Calculated bulk modulus, density, shear modulus and formation energy of crystals that contain lanthanum

The following table summarizes the bulk modulus, density, shear modulus and formation energy calculated for 11 crystals that contain lanthanum, where every calculation used MACE-MPA-0 in MACE. Whether each of these crystals can actually be made cannot be decided from such calculations, and some are known only on paper.

```
crystal             bulk modulus (GPa)  density (g/cm³)  shear modulus (GPa)  formation energy (eV/atom)
LaLuBiSb (R3m)                      52             8.24                 29.8                      -1.026
La8SnPb5 (I-4)                      34             7.81                 22.0                      -0.661
LaLuAl2O6 (P4/mmm)                 194             7.35                123.1                      -3.373
La5YTa2O14 (C2/m)                  126             6.90                 66.0                      -3.536
LaYGa2O6 (Fm-3m)                   189             6.59                 96.9                      -2.684
La2ScGaO6 (P4/mmm)                 171             6.37                 90.7                      -3.131
La3Sb2S (P-3m1)                     55             6.04                 30.8                      -1.552
La5Y3H8O8 (P-4m2)                  105             5.27                 56.3                      -2.353
La2NbCoS6 (P4/mmm)                  85             5.06                 24.1                      -1.161
LiLa5Si4 (Amm2)                     52             4.85                 25.8                      -0.530
LaMg2Mn (P4/mmm)                    32             4.29                 22.1                       0.143
```

A higher shear modulus is mostly found in crystals whose bulk modulus is also higher. For La2NbCoS6 and LaLuBiSb the tendency does not hold. With 85 GPa, the bulk modulus of La2NbCoS6 is higher than the 52 GPa of LaLuBiSb, yet its shear modulus, 24.1 GPa, is lower than 29.8 GPa.

The bulk modulus is highest for LaLuAl2O6 (194 GPa) and lowest for LaMg2Mn (32 GPa). For the 5 crystals that contain oxygen, the mean bulk modulus amounts to 157 GPa, whereas the other crystals have a mean of 52 GPa.